## Data for crystals of space group C2/m: Debye temperature and minimum optical phonon frequency

The table below lists the Debye temperature and minimum optical phonon frequency of 20 crystals of space group C2/m, as I calculated them with PET-OMAD-S in UPET.

| crystal | elastic Debye temperature (K) | min. optical phonon at Γ (cm⁻¹) |
|---|---|---|
| Ti6CN5 | 896.82 | 226.60 |
| Al2O3 | 839.99 | 192.12 |
| Be3Cu | 679.29 | 134.52 |
| Mo6C5 | 617.69 | 115.51 |
| Nb6CN5 | 616.77 | 100.94 |
| TiAl6Mo | 582.25 | 163.52 |
| MoP2 | 566.05 | 178.44 |
| Hf3Ti2WN6 | 529.91 | -92.60 |
| Hf4TiN5 | 518.83 | 107.17 |
| Ta2Nb3WC6 | 515.37 | -63.52 |
| In2Si2O7 | 510.25 | 105.29 |
| Ta2Nb2VN5 | 502.48 | -151.24 |
| Al6CuRu2 | 430.93 | 81.54 |
| Sr2Nb2O7 | 310.76 | 90.19 |
| Ta5NbRu6 | 304.99 | 59.60 |
| Zn4TeSe2S | 288.09 | -39.94 |
| CdCuS2 | 227.18 | 70.61 |
| BaZnPdAs2 | 216.68 | 39.27 |
| InCuTe2 | 210.16 | 58.38 |
| Pb5Se3S2 | 187.68 | 34.12 |

The Debye temperature of Ti6CN5, 896.82 K, is the highest in the table, and that of Pb5Se3S2, 187.68 K, is the lowest. The Debye temperature tends to grow with the minimum optical phonon frequency, with some exceptions. I note CdCuS2 and Hf3Ti2WN6 as one departure from the rule. The minimum optical phonon frequency of CdCuS2 (70.61 cm⁻¹) is higher than that of Hf3Ti2WN6 (-92.60 cm⁻¹), and still its Debye temperature, 227.18 K, is lower than 529.91 K. Compared with Ta2Nb2VN5, InCuTe2 is also out of line. Its minimum optical phonon frequency is higher (58.38 cm⁻¹ against -151.24 cm⁻¹), whereas its Debye temperature is lower (210.16 K against 502.48 K). For the crystals that contain sulfur, 3 in all, the Debye temperature averages 234.32 K, while the others average 520.54 K.

A negative value among the phonon frequencies below marks an imaginary frequency, and a structure with such a mode is not stable in this form. Not all of the crystals here are known to be makeable, and calculations of this kind do not decide it. Some exist only on paper.